The table below lists the change in volume per atom, distance to the site's neighbours and substitution energy of 6 germanium-doped crystals that contain tellurium, as calculated with SevenNet-l3i5 in SevenNet 0.13.0.

| crystal | crystal structure | defect | change in volume (%) | mean distance to neighbours (Å) | substitution energy (eV) |
|---|---|---|---|---|---|
| CdTe | zinc blende | Ge-doped, cell of 32 atoms | -0.43 | 2.8242 | 1.29 |
| AlAgTe2 | I-42d | Ge-doped, cell of 32 atoms | -1.07 | 2.5420 | 1.48 |
| GaTlTe2 | I4/mcm | Ge-doped, cell of 32 atoms | 0.09 | 2.7190 | 0.82 |
| GaIn3Te4 | I-42m | Ge-doped, cell of 32 atoms | 0.11 | 2.7471 | 0.82 |
| Cu2HgSiTe4 | I-42m | Ge-doped, cell of 40 atoms | 0.51 | 2.6620 | -0.04 |
| GaCd2AgTe4 | I-42m | Ge-doped, cell of 32 atoms | 0.17 | 2.7083 | 0.94 |

- If the crystals are compared pairwise, the one with the higher substitution energy mostly has the smaller change in volume per atom.
- If Ge-doped GaCd2AgTe4 is compared with Ge-doped GaTlTe2, the tendency is seen to be reversed. The substitution energy of Ge-doped GaCd2AgTe4 (0.94 eV) is higher than that of Ge-doped GaTlTe2 (0.82 eV), whereas its change in volume per atom (0.17 %) is larger than that of Ge-doped GaTlTe2 (0.09 %).
- At one end of the range lies Ge-doped AlAgTe2, whose substitution energy of 1.48 eV is the highest in the table. At the other end lies Ge-doped Cu2HgSiTe4, with -0.04 eV.